This memo collects calculated band gap, density and minimum optical phonon frequency for 9 crystals that contain oxygen. The calculations were run with PBEsol in Quantum ESPRESSO 7.5.

```
crystal,band gap (eV),density (g/cm³),min. optical phonon at Γ (cm⁻¹)
CaSeO4 (F-43m),2.69,3.02,-248.57
KAlO2 (Fd-3m),2.93,2.53,-180.64
MgPbO2 (P4/nmm),1.79,6.04,-96.87
HfPbO3 (P4mm),2.18,10.20,-58.24
Ba4Ta2O9 (P6_3/m),4.11,6.67,37.33
Al3Cu2AgO6 (C2/m),1.69,5.56,77.38
SnO2 (P3_221),1.73,5.07,96.32
WO2 (rutile),0.00,10.86,134.45
LiCrO2 (R-3m),0.88,4.34,220.85
```

The minimum optical phonon frequency ranges from -248.57 cm⁻¹ for CaSeO4 to 220.85 cm⁻¹ for LiCrO2. The band gap and the minimum optical phonon frequency mostly move in opposite directions. A crystal with a larger band gap usually has a lower minimum optical phonon frequency. One exception: Ba4Ta2O9 has a larger band gap than CaSeO4 (4.11 eV against 2.69 eV), while the minimum optical phonon frequency of Ba4Ta2O9 is higher (37.33 cm⁻¹ against -248.57 cm⁻¹).

The phonon table lists imaginary frequencies as negative numbers. A structure with one or more of them is not stable in the form shown.